We use GPAW with LDA to calculate the effective electron mass and band gap of 9 crystals that contain lithium. The table shows the results. The calculations use crystal structures that we relax beforehand with PBEsol. The formula of each crystal fixes its mean atomic mass, so this column is not a result of the calculations.

| crystal | structure | mean atomic mass (u) | electron mass (mₑ) | band gap (eV) |
|---|---|---|---|---|
| Li4MgZnSiGeO8 | Pm | 21.63 | 0.4 | 3.8 |
| Li8Te3O | Pm-3m | 37.86 | 0.4 | 1.4 |
| LiBiO3 | R3c | 52.78 | 0.5 | 0.8 |
| NaLiAsPN4 | I-4 | 23.98 | 0.5 | 3.9 |
| Li8TeO3 | Pm-3m | 19.26 | 0.5 | 1.7 |
| Li3BiO4 | Pmn2_1 | 36.72 | 0.5 | 1.3 |
| Li2PdH4 | I4/mmm | 17.76 | 0.3 | 1.0 |
| Li2NbBiO6 | R3 | 41.18 | 0.8 | 1.5 |
| LiInO2 | R-3m | 38.44 | 0.3 | 2.3 |

We find no clear connection between the band gap and the mean atomic mass of these crystals. Taking the 3 crystals that contain bismuth as one group, we obtain a mean band gap of 1.2 eV. The other crystals give 2.4 eV.